## Table of mean nearest-neighbour distance, surface energy and work function for films with (001) faces

So far I have finished 9 films with (001) faces. The table shows their mean nearest-neighbour distance, surface energy and work function, all calculated with PBEsol in GPAW 26.7.0.

| crystal | crystal structure | film | mean nearest-neighbour distance (Å) | surface energy (J/m²) | work function (eV) |
|---|---|---|---|---|---|
| MnTe2(001) | Pa-3 | 6.3 Å | 2.57 | 0.499 | 4.39 |
| NbGaSi2(001) | P2_1 | 15.0 Å | 2.54 | 0.944 | 4.50 |
| Ag(001) | fcc | 8.1 Å | 2.84 | 1.117 | 4.36 |
| Ti(001) | fcc | 12.2 Å | 2.79 | 1.793 | 4.16 |
| Ta2NbSi2Ge4(001) | C222 | 13.4 Å | 2.61 | 2.060 | 4.37 |
| FeNi(001) | Pmma | 17.2 Å | 2.45 | 2.412 | 4.62 |
| FeSi(001) | P2_13 | 6.6 Å | 2.29 | 2.534 | 4.58 |
| Co2Ru(001) | C2/m | 11.4 Å | 2.44 | 3.764 | 4.51 |
| WMo2(001) | I4/mmm | 4.7 Å | 2.66 | 3.792 | 4.16 |

As far as I can see, the work function tends to run against the mean nearest-neighbour distance: where the mean nearest-neighbour distance is larger, the work function is usually smaller. I note an exception in Ag(001) compared with WMo2(001): its mean nearest-neighbour distance is larger (2.84 Å versus 2.66 Å), while its work function is larger (4.36 eV versus 4.16 eV).